## Calculated outward shift of the neighbours and defect formation energy for zinc vacancies

This table covers 9 zinc vacancies. It gives their outward shift of the neighbours and defect formation energy, calculated with PET-OMat-S+D3(BJ). The program was UPET 0.3.1.

| crystal | crystal structure | defect | mean outward shift of neighbours (Å) | defect formation energy (eV) |
|---|---|---|---|---|
| ZnGeP2 | I-42d | Zn vacancy, cell of 31 atoms | -0.29 | 2.7 |
| MgZn2CdTe2Se2 | Cmm2 | Zn vacancy, cell of 31 atoms | -0.22 | 2.4 |
| Zn3CdHgS5 | R3m | Zn vacancy (site 1 of 3), cell of 29 atoms | -0.05 | 3.8 |
| Zn3SiGe2N6 | C2/m | Zn vacancy (site 2 of 2), cell of 35 atoms | 0.07 | 1.9 |
| Mg2ZnO3 | P-3m1 | Zn vacancy, +3% biaxial strain in the (0001) plane, cell of 23 atoms | 0.10 | 5.3 |
| HfZn2SnO6 | R3 | Zn vacancy (site 2 of 2), cell of 39 atoms | 0.16 | 5.3 |
| MgZnCdO3 | P3m1 | Zn vacancy, cell of 23 atoms | 0.21 | 5.6 |
| Mg3ZnO4 | P-42m | Zn vacancy, −1% biaxial strain in the (001) plane, cell of 31 atoms | 0.22 | 6.3 |
| CaZnF4 | I4_1/a | Zn vacancy, cell of 23 atoms | 0.46 | 8.5 |

The defect formation energy is highest for the Zn vacancy in CaZnF4, 8.5 eV, and lowest for the Zn vacancy in Zn3SiGe2N6, 1.9 eV. There is a positive tendency. Where the outward shift of the neighbours is larger, the defect formation energy is mostly higher too. Not every pair fits. For the Zn vacancy in Zn3SiGe2N6 the outward shift of the neighbours is 0.07 Å and the defect formation energy is 1.9 eV. For the Zn vacancy in ZnGeP2 they are -0.29 Å and 2.7 eV. The defect formation energy of the Zn vacancy in Zn3SiGe2N6 is lower, although its outward shift of the neighbours is larger. Each defect is neutral. Its energy assumes atoms are exchanged with the pure elements.